Below are 9 sheets that contain manganese. The net spin moment per atom and layer spacing in the table come from rev-vdW-DF2 calculations run in VASP 6.6.1.

| crystal | form | net moment per atom (μB) | layer spacing (Å) |
|---|---|---|---|
| MnH2O2 | 3 layers | 1.000 | 4.65 |
| MnNiI2Cl2 | 2 layers | 1.152 | 6.22 |
| Mn2TeSe | 3 layers | 0.713 | 6.10 |
| MnI2 | 2 layers | 1.667 | 6.80 |
| MnCdCl4 | 2 layers | 0.833 | 5.86 |
| MnCl2 | 3 layers | 1.667 | 5.84 |
| Mn2P2Te3S3 | 2 layers | 0.867 | 6.70 |
| MnNiSe2 | 4 layers | 0.804 | 6.24 |
| MnSeS | 2 layers | 0.892 | 5.86 |

The extremes of the layer spacing are MnI2 at 6.80 Å and MnH2O2 at 4.65 Å. The net spin moment per atom does not follow the layer spacing in any clear way across these crystals. A close match in layer spacing does not mean a close net spin moment per atom. MnCdCl4 and MnCl2 have 5.86 Å and 5.84 Å, but 0.833 μB and 1.667 μB.